Table of band gap, ionisation energy and electron affinity, films that contain phosphorus

This entry records calculated band gap, ionisation energy and electron affinity for 11 films that contain phosphorus. All values were obtained with optB88-vdW as implemented in CP2K. Prior to these calculations, all structures had been relaxed using PBEsol.

| crystal | crystal structure | film | band gap (eV) | ionisation energy (eV) | electron affinity (eV) |
|---|---|---|---|---|---|
| Na4HgP2(11-20) | R-3m | 12.4 Å | 0.5 | 3.8 | 3.266 |
| Sr2ZnAsP(100) | Cmc2_1 | 8.4 Å | 0.5 | 3.4 | 2.859 |
| Al2InP3(100) | I-4m2 | 5.9 Å | 0.5 | 5.7 | 5.215 |
| BaZn2P2(101) | I4/mmm | 7.6 Å | 0.7 | 4.9 | 4.161 |
| Ga2PN(11-20) | R3m | 7.0 Å | 1.0 | 5.5 | 4.547 |
| Ga5As4P(11-20) | R3m | 7.9 Å | 1.0 | 5.2 | 4.141 |
| In5SbP4(100) | I-4m2 | 4.3 Å | 1.0 | 4.8 | 3.761 |
| AlTlAsP(11-20) | P3m1 | 8.2 Å | 1.2 | 5.5 | 4.360 |
| Mg3P2(0001) | P-3m1 | 13.0 Å | 1.6 | 4.0 | 2.346 |
| AlGa4As3P2(11-20) | R3m | 3.9 Å | 1.7 | 5.6 | 3.845 |
| Al2GaP3(11-20) | P3m1 | 3.9 Å | 2.2 | 6.1 | 3.864 |

The electron affinity ranges from 2.346 eV for Mg3P2(0001) to 5.215 eV for Al2InP3(100). On the whole, the ionisation energy is higher where the electron affinity is larger, though the tendency is not strict. The tendency does not hold for Ga2PN(11-20) and Al2GaP3(11-20). Although the electron affinity of Ga2PN(11-20) is larger (4.547 eV, compared with 3.864 eV), its ionisation energy of 5.5 eV is lower than the 6.1 eV of Al2GaP3(11-20). The mean electron affinity is 4.321 eV among the 4 crystals that contain aluminium and 3.583 eV among those that do not.